### Mean nearest-neighbour distance and surface energy of films with (100) faces: calculated values

I ran PET-OMat-S calculations in UPET for 12 films with (100) faces, and the table gives their mean nearest-neighbour distance and surface energy.

```
crystal          crystal structure    film  mean nearest-neighbour distance (Å)  surface energy (J/m²)
SiC(100)                      Ama2   5.7 Å                               1.7011                  -0.24
Ga3AsN2(100)                 I-4m2   3.5 Å                               1.9571                   0.37
ScInN2(100)                   C2/m  13.6 Å                               2.2535                   0.84
MgNi2AgGe2(100)             Pmn2_1   6.1 Å                               2.4204                   1.00
PtGe(100)                     Pnma   5.8 Å                               2.4903                   1.10
Co2NiSi6(100)               I4/mmm   5.6 Å                               2.3054                   1.58
YCo2Ge2(100)                I4/mmm   5.9 Å                               2.4323                   1.70
CoNi2(100)                    C2/m  12.0 Å                               2.4505                   2.16
ZrTaIr2Si2(100)             Pmn2_1   7.7 Å                               2.4740                   2.47
FeCo(100)                     Cmmm   8.3 Å                               2.3874                   2.67
NiRu5(100)                  Pmn2_1   8.1 Å                               2.5440                   2.95
TaWMo(100)                    Fmm2   6.4 Å                               2.5983                   3.36
```

The surface energy is highest for TaWMo(100) (3.36 J/m²) and lowest for SiC(100) (-0.24 J/m²). Where the mean nearest-neighbour distance is larger, the surface energy is mostly higher too. An exception to this is PtGe(100). Its mean nearest-neighbour distance (2.4903 Å) is larger than that of FeCo(100) (2.3874 Å), yet its surface energy (1.10 J/m²) is lower than the 2.67 J/m² of FeCo(100).